The band gaps reported here for 17 crystals that contain indium are calculated values. I obtained them with LDA, as implemented in Quantum ESPRESSO, and list them in the table. I took the crystal structures from earlier relaxations performed with PBE. I obtained the mean atomic mass from the chemical formula alone, not from the calculations.

| crystal | structure | band gap (eV) | mean atomic mass (u) |
|---|---|---|---|
| TiIn | R-3m | 0.0 | 81.34 |
| GaInO3 | C2/m | 1.1 | 46.51 |
| ScAl2InN4 | P3m1 | 1.6 | 33.72 |
| ScAl2InO6 | P2_1/c | 1.9 | 30.97 |
| Ga3InO6 | Cm | 1.5 | 42.00 |
| GaIn5As6 | Cm | 0.0 | 91.11 |
| Ga3In3WO12 | R3 | 1.8 | 48.92 |
| AlInO3 | R32 | 2.2 | 37.96 |
| Na2InCuP2 | P-4m2 | 0.0 | 47.72 |
| Rb6AlInO6 | Cm | 1.7 | 53.61 |
| AlIn2P3 | P3m1 | 0.8 | 58.26 |
| Al2In4P3N3 | Cm | 0.0 | 54.02 |
| AlIn2AsP2 | P3m1 | 0.6 | 65.58 |
| Y4AlInN6 | Pmmm | 0.9 | 48.46 |
| In2PN | P3m1 | 0.0 | 68.66 |
| InSbTe3 | Cc | 0.6 | 123.88 |
| Mg3In2SiO8 | Cm | 2.2 | 32.76 |

Crystals with a larger band gap tend to have a lower mean atomic mass, although the trend is not strict. An exception is AlIn2P3: its band gap of 0.8 eV is larger than that of Na2InCuP2 (0.0 eV), but its mean atomic mass is higher, 58.26 u compared with 47.72 u.

These calculations leave open whether each crystal can be made. Some of the structures exist only on paper.